Here 8 films with (100) faces are listed with electron affinity, band gap and ionisation energy. These values were calculated in SIESTA 5.4.2 with revPBE. The crystal structures had been relaxed beforehand with PBE.

| crystal | crystal structure | film | electron affinity (eV) | band gap (eV) | ionisation energy (eV) |
|---|---|---|---|---|---|
| AlGaO3(100) | C2/m | 20.9 Å | 4.1 | 2.7 | 6.840 |
| ZrHfO4(100) | I-4m2 | 8.0 Å | 2.6 | 3.9 | 6.474 |
| ZnSiO3(100) | C2/m | 19.9 Å | 4.6 | 1.6 | 6.140 |
| Zn2CdSeS2(100) | Imm2 | 4.0 Å | 2.9 | 2.8 | 5.640 |
| Al2GaAs3(100) | I-4m2 | 4.1 Å | 3.4 | 1.9 | 5.294 |
| Mn2HgS3(100) | Imm2 | 8.1 Å | 4.1 | 0.4 | 4.442 |
| Ga5Sb4As(100) | I-4m2 | 8.7 Å | 3.8 | 0.6 | 4.382 |
| YSc4N5(100) | C2/m | 14.1 Å | 3.0 | 0.3 | 3.298 |

The ionisation energy is highest for AlGaO3(100) (6.840 eV). It is lowest for YSc4N5(100) (3.298 eV). A larger band gap mostly goes with a higher ionisation energy. This is a tendency, not a strict rule. One exception is ZrHfO4(100). Its band gap of 3.9 eV exceeds the 2.7 eV of AlGaO3(100). Its ionisation energy, 6.474 eV, is nevertheless lower than the 6.840 eV of AlGaO3(100). Averaged over the 3 crystals that contain oxygen, the ionisation energy is 6.485 eV. Averaged over the others, it is 4.611 eV.